The values of product of resistivity and mean free path, maximum zone-centre phonon frequency without LO shift, Drude plasma energy and density of states near the Fermi level in this table are calculated, not measured. They come from PBEsol runs in VASP 6.6.1 for 7 crystals of space group I4mm.

```
crystal	resistivity × mean free path (×10⁻¹⁶ Ω m²)	max. phonon at Γ, no LO shift (cm⁻¹)	Drude plasma energy (eV)	DOS within 0.2 eV of the Fermi level (states/eV per atom)
AlNiCu	7.353	313.0	6.9	0.44
Ti2NbCN2	7.928	669.2	6.9	0.31
SrMg2ZnIn	10.707	233.8	6.0	0.61
LiLaSi3	12.459	500.8	5.7	0.37
SrMg2AlIn	14.533	274.5	4.8	0.55
TiAlAg	15.696	307.6	3.7	0.51
LaRhSi3	16.929	369.1	4.1	0.35
```

The density of states near the Fermi level ranges from 0.31 states/eV per atom for Ti2NbCN2 to 0.61 states/eV per atom for SrMg2ZnIn. Sorting by density of states near the Fermi level roughly sorts by maximum zone-centre phonon frequency without LO shift in the opposite direction. The match is not exact. LiLaSi3 has a higher density of states near the Fermi level than LaRhSi3, at 0.37 states/eV per atom against 0.35 states/eV per atom. Yet its maximum zone-centre phonon frequency without LO shift is higher, at 500.8 cm⁻¹ against 369.1 cm⁻¹.